Listed here are the band gap and mean nearest-neighbour distance of 6 crystals that contain mercury, each value calculated with HSEsol in VASP 6.6.1.

\begin{tabular}{lrrr}
\hline
crystal & structure & band gap (eV) & mean nearest-neighbour distance (Å) \\
\hline
HgTe & zinc blende & 0.000 & 2.8071 \\
HgPbSeS & P3m1 & 1.117 & 2.6592 \\
Hg2SeS & P-4m2 & 0.000 & 2.5717 \\
CdHgSeS & P3m1 & 0.715 & 2.5558 \\
Zn3HgSe4 & P-4m2 & 1.451 & 2.4676 \\
ZnHgSeS & P3m1 & 1.190 & 2.4062 \\
\hline
\end{tabular}

- As a rule, the band gap falls as the mean nearest-neighbour distance rises in this table, though not in every case.
- The tendency does not hold for HgPbSeS and Hg2SeS. The mean nearest-neighbour distance of HgPbSeS is larger (2.6592 Å against 2.5717 Å), but its band gap (1.117 eV) is larger than that of Hg2SeS (0.000 eV).
- In this table the largest mean nearest-neighbour distance belongs to HgTe, with 2.8071 Å, and the smallest mean nearest-neighbour distance to ZnHgSeS, with 2.4062 Å.